### Crystals of four elements: volume per atom and formation energy

The table lists the volume per atom and formation energy of 10 crystals of four elements, calculated with vdW-DF-cx in SIESTA 5.4.2. The mean atomic mass in the table is not a result of the calculations but follows directly from the chemical formula.

```
crystal              volume per atom (Å³)  mean atomic mass (u)  formation energy (eV/atom)
Cs4ZnHgCl8 (Pm)                      33.3                 77.23                     -1.9182
Mg2Hg3Te4Se (R3m)                    32.7                123.98                     -0.4406
InAg9AuSb (Pm)                       18.1                117.03                     -0.0126
InBiSO2 (I4mm)                       16.9                 77.57                     -1.0550
Zr2TiTaSi4 (Pm)                      16.2                 65.45                     -0.8133
Na2AgPdF6 (Fm-3m)                    15.5                 37.43                     -1.9245
SrZr2PbO6 (P4/mmm)                   14.3                 57.33                     -3.1318
ZrHfTi2N2 (Pm)                       13.9                 65.58                     -1.5484
Co2Ni2SiGe3 (P1)                     12.9                 60.15                     -0.3186
NbCo6Si2Ge4 (P-6m2)                  12.4                 61.01                     -0.3705
```

Of the crystals in the table, Cs4ZnHgCl8 has the largest volume per atom at 33.3 Å³, and NbCo6Si2Ge4 has the smallest, at 12.4 Å³. Crystals with a larger volume per atom tend to have a higher mean atomic mass as well. One counterexample is Na2AgPdF6, whose volume per atom of 15.5 Å³ is larger than that of NbCo6Si2Ge4 (12.4 Å³), although its mean atomic mass, 37.43 u, is lower than the 61.01 u of NbCo6Si2Ge4. With 33.3 Å³ and 32.7 Å³, Cs4ZnHgCl8 and Mg2Hg3Te4Se are nearly matched in volume per atom. In mean atomic mass, however, they differ clearly: 77.23 u for Cs4ZnHgCl8 and 123.98 u for Mg2Hg3Te4Se. On average, the volume per atom is 13.8 Å³ for the 3 crystals that contain silicon and 20.7 Å³ for the rest.

Some of the crystals considered here exist only on paper, and calculations like these do not show whether all of them can be made.